**Table of crystals of space group Pmn2_1 with their Young's modulus, Debye temperature and lattice parameter b**

Calculations with PET-OMat-S+D3(BJ), run in UPET, provide the Young's modulus, Debye temperature and lattice parameter b of the 7 crystals of space group Pmn2_1 in the table below.

| crystal | Young's modulus (GPa) | elastic Debye temperature (K) | b (Å) |
|---|---|---|---|
| CsRbPb2I6 | 17.66 | 106.91 | 10.3442 |
| CsRbPb2Cl6 | 20.97 | 142.04 | 9.0811 |
| In2SbP | 65.37 | 234.35 | 8.8149 |
| In2AsP | 72.86 | 258.88 | 8.4940 |
| Ga2AsP | 110.80 | 363.65 | 7.8707 |
| Al2AsP | 108.46 | 442.26 | 7.8617 |
| MgMnTe2 | 27.47 | 159.96 | 7.7284 |

In most cases, a crystal with a higher Debye temperature also shows a higher Young's modulus. Al2AsP runs against this tendency: its Debye temperature is higher than that of Ga2AsP (442.26 K against 363.65 K), yet its Young's modulus is lower (108.46 GPa against 110.80 GPa).